This table holds calculated density and mean nearest-neighbour distance for 16 crystals of space group Cm. The method is PBEsol, and the program is VASP. Mean atomic mass comes straight from the formula, not from the calculations.

```
crystal       mean atomic mass (u)  density (g/cm³)  mean nearest-neighbour distance (Å)
Hf8C3N3                     107.57           13.323                               2.2283
Lu3AlO6                      64.79            8.126                               2.0102
Zr4HfV2N7                    53.09            8.124                               2.1467
CoNi7SiGe7                   62.89            8.098                               2.3131
CdSnPbTeSe2                 120.64            7.340                               2.9076
Ge2BiSbTe4Se                118.37            6.581                               2.8047
Cd3HgTe4                    131.03            6.342                               2.8122
SnTeSe                      108.43            6.237                               2.8009
LuAl2InO6                    43.97            6.093                               1.8445
CaHfAl5Sb5                   80.19            5.855                               2.8136
In5Sb2As3                   104.24            5.638                               2.6746
Sc2In2BN5                    40.04            5.525                               1.9266
Si2Ge5C3                     45.54            5.441                               2.0341
Ga6AsP5                      54.01            4.375                               2.3596
Al3Ga3P2N4                   34.01            4.197                               1.9943
Al6PN5                       21.91            3.082                               1.9329
```

Crystals with a larger mean nearest-neighbour distance mostly have a higher mean atomic mass too. Compare CaHfAl5Sb5 and SnTeSe. The mean nearest-neighbour distance of CaHfAl5Sb5 is larger, 2.8136 Å against 2.8009 Å, but its mean atomic mass is lower: 80.19 u against 108.43 u. Same mean nearest-neighbour distance within a small margin, 2.8122 Å for Cd3HgTe4 and 2.8136 Å for CaHfAl5Sb5, but a clear gap in mean atomic mass: 131.03 u and 80.19 u.